# Computed effective hole mass, minimum direct gap and effective electron mass of crystals that contain aluminium

The table below lists the effective hole mass, minimum direct gap and effective electron mass of 12 crystals that contain aluminium, calculated with BLYP in SIESTA. For the structure relaxation, PBEsol was used, which is not the method behind the values shown here. You do not need a calculation for the mean atomic mass: it is determined by the formula alone.

```
crystal,hole mass (mₑ),mean atomic mass (u),minimum direct gap (eV),electron mass (mₑ)
GaAlAs2 (P-4m2),0.2,62,1.09,0.1
GaAlN2 (P-4m2),0.6,31,3.15,0.3
AlInBN3 (P3m1),0.6,32,0.52,0.3
ScAlInN3 (P3m1),0.8,38,1.30,0.3
AlB3P2N2 (R3m),0.4,19,1.27,0.4
AlB4As4N (R3m),0.3,38,1.35,0.4
BaHfAl2O6 (P4/mmm),2.2,47,2.61,0.6
GaAlP2 (P-4m2),0.3,40,1.88,0.6
BaZrAl2O6 (P4/mmm),2.2,38,2.20,0.6
La2ScAlO6 (I4/m),1.1,45,3.67,0.7
BaTiAl2O6 (P4/mmm),1.7,34,0.91,1.0
La2AlBiO6 (I4/m),3.1,61,2.65,1.0
```

The effective hole mass ranges from 0.2 mₑ for GaAlAs2 to 3.1 mₑ for La2AlBiO6. In most cases, the crystals whose effective electron mass is larger are also those whose effective hole mass is larger. One exception is GaAlP2, whose effective electron mass of 0.6 mₑ is larger than the 0.3 mₑ of ScAlInN3, whilst its effective hole mass, 0.3 mₑ, is smaller than 0.8 mₑ. Averaged over the 5 crystals that contain oxygen, the effective hole mass comes to 2.1 mₑ. The other crystals average 0.5 mₑ.